Here we collect 9 crystals that contain niobium. For each one the table gives the band gap and effective electron mass, calculated with vdW-DF2 using SIESTA 5.4.2. The crystal structures had been relaxed with r2SCAN before these calculations.

```
crystal    structure  band gap (eV)  electron mass (mₑ)
Nb2S5           C2/c          0.374                 0.2
K2NbSbO6        Amm2          0.508                 0.3
KNaNb2O6          R3          2.373                 0.8
NaLiNb2O6         R3          3.263                 1.4
Sc2TaNbO8         P2          3.601                 1.9
La2TaNbO8         P2          3.451                 2.3
Sc2TaNbO8        I-4          3.325                 2.5
Y2TaNbO8          P2          3.515                 3.7
Lu2TaNbO8         P2          3.490                 4.3
```

On the whole, a larger band gap goes with a larger effective electron mass in this table. Expect some exceptions. An example that breaks the pattern: Sc2TaNbO8 (P2) (band gap 3.601 eV, effective electron mass 1.9 mₑ) and Sc2TaNbO8 (I-4) (band gap 3.325 eV, effective electron mass 2.5 mₑ). Although the band gap of Sc2TaNbO8 (P2) is larger, its effective electron mass is smaller.